Table of distance to the site's neighbours, maximum gap near the Fermi level and change in volume per atom for point defects in crystals that contain magnesium

Listed here are 13 point defects in crystals that contain magnesium, each with its distance to the site's neighbours, maximum gap near the Fermi level and change in volume per atom as calculated in VASP at the PBE level.

```
crystal    crystal structure                                           defect  mean distance to neighbours (Å)  max. gap near the Fermi level (eV)  change in volume (%)
YbMg2BiSb               P3m1                                          16.7% K                            3.413                               0.774                  1.68
MgTe             zinc blende                                         6.25% Sb                            3.086                               1.520                  1.92
MgCdTe2                  R3m                        V-doped, cell of 28 atoms                            2.740                               0.677                 −1.04
Mg2PCl                   R3m                       Se-doped, cell of 28 atoms                            2.617                               0.556                  0.65
Mg4Te2SeS                 Pm                        P-doped, cell of 32 atoms                            2.505                               1.585                 −0.70
MgSnAs2                I-42d                       Al-doped, cell of 32 atoms                            2.490                               0.523                 −1.49
Mg5ZnO6                 P2/m                       Sb-doped, cell of 48 atoms                            2.297                               2.292                  4.20
Mg2Zn5O7                 R3m                       Ag-doped, cell of 42 atoms                            2.239                               0.874                  1.29
Mg2SnO4                 Imma                       In-doped, cell of 28 atoms                            2.180                               2.541                  0.65
MgZnO2                   R3m  12.5% F, +3% biaxial strain in the (0001) plane                            2.173                               1.126                  2.09
Mg3ZnO4                Pm-3m                       Ga-doped, cell of 32 atoms                            2.078                               1.534                  1.69
BaMgMnO3                Imm2                       Ga-doped, cell of 36 atoms                            2.035                               0.751                  0.63
MgZn2O3               P6_3mc                        N-doped, cell of 36 atoms                            2.023                               1.175                  0.58
```

In this table the maximum gap near the Fermi level and the distance to the site's neighbours show no clear relation to each other.